# Table of distance to the site's neighbours and substitution energy for phosphorus-doped crystals

We calculated the distance to the site's neighbours and substitution energy of 21 phosphorus-doped crystals with MACE-MPA-0. The calculations were run in MACE 0.3.16. The results are in the table.

```
crystal,crystal structure,defect,mean distance to neighbours (Å),substitution energy (eV)
TaSiC2,R3m,"P-doped, cell of 28 atoms",1.8510,0.8
SiC,P6_3mc,"P-doped, −1% biaxial strain in the (0001) plane, cell of 32 atoms",2.1311,2.7
NbSi5C6,P3m1,"P-doped, cell of 48 atoms",2.1562,2.0
NaLiFe2As2,P4mm,"P-doped, cell of 24 atoms",2.1866,-0.7
Sr3MnN3,P6_3/m,"P-doped, cell of 28 atoms",2.2154,0.6
Cu2GeS3,Imm2,"P-doped, cell of 30 atoms",2.2288,0.7
Ti3CrN4,P4/mmm,"P-doped, cell of 32 atoms",2.2407,3.0
Si2GeC,P6_3mc,"P-doped, cell of 32 atoms",2.2999,-0.5
Zn6SeS5,Cm,"P-doped, cell of 24 atoms",2.3018,1.5
Si,diamond,"P-doped, cell of 32 atoms",2.3483,0.0
Ta2NbN3,P-6m2,"P-doped, cell of 24 atoms",2.3497,3.0
SiGe6C,P3m1,"P-doped, cell of 32 atoms",2.3626,-0.4
SiGe,wurtzite,"P-doped, cell of 48 atoms",2.3658,-0.2
Hf2W2C3,R-3m,"P-doped, cell of 28 atoms",2.3990,1.0
HfTa2C3,Immm,"P-doped, cell of 30 atoms",2.4064,1.2
AlGa4Sb5,Cm,"P-doped, cell of 30 atoms",2.4270,-0.3
WMoSe4,–,"P-doped, sheet, cell of 36 atoms",2.4411,1.1
W2MoSe2S4,–,"P-doped, sheet, cell of 27 atoms",2.4452,1.0
HfC,rock salt,"P-doped, cell of 32 atoms",2.4633,0.7
HfTiSe2S2,–,"P-doped, sheet, cell of 36 atoms",2.4891,1.9
CdHgS2,R3m,"P-doped, cell of 28 atoms",2.4944,1.3
```

Of all the crystals, P-doped CdHgS2 has the largest distance to the site's neighbours (2.4944 Å). P-doped TaSiC2 has the smallest distance to the site's neighbours (1.8510 Å). There is no clear trend between substitution energy and distance to the site's neighbours in this set of crystals. The mean distance to the site's neighbours is 2.4394 Å for the 4 crystals that contain hafnium. It is 2.2850 Å for the other crystals. All defects here are neutral. The energies assume that atoms are exchanged with the pure elements.